# Crystals of space group I4_1/a that contain oxygen: lattice parameter a and density

Below you'll find lattice parameter a and density for 16 crystals of space group I4_1/a that contain oxygen. These are calculated values. I used SevenNet with SevenNet-l3i5. The mean atomic mass is not a result of the runs. It comes from the formula.

```
crystal	a (Å)	mean atomic mass (u)	density (g/cm³)
HfTiO4	4.9684	48.39	7.450
LuVO4	5.0180	48.32	6.928
BiVO4	5.1886	53.99	6.815
GdNbO4	5.3038	52.36	6.570
GeSnO4	4.8736	42.56	6.529
ZrSnO4	5.1541	45.66	6.349
LaNbO4	5.4459	49.30	5.636
YMn2O4	5.7681	37.54	5.319
YNbO4	5.2591	40.97	5.290
MgCu2O4	5.4528	30.77	5.103
NbAlO4	4.8076	30.65	5.079
ZrSiO4	4.7856	30.55	4.995
CaTeO4	5.3358	38.61	4.683
YVO4	5.0967	33.97	4.600
CaMoO4	5.3107	33.34	4.071
CaSO4	4.8933	22.69	3.205
```

Lattice parameter a and mean atomic mass don't seem related here. Neither one tells you much about the other.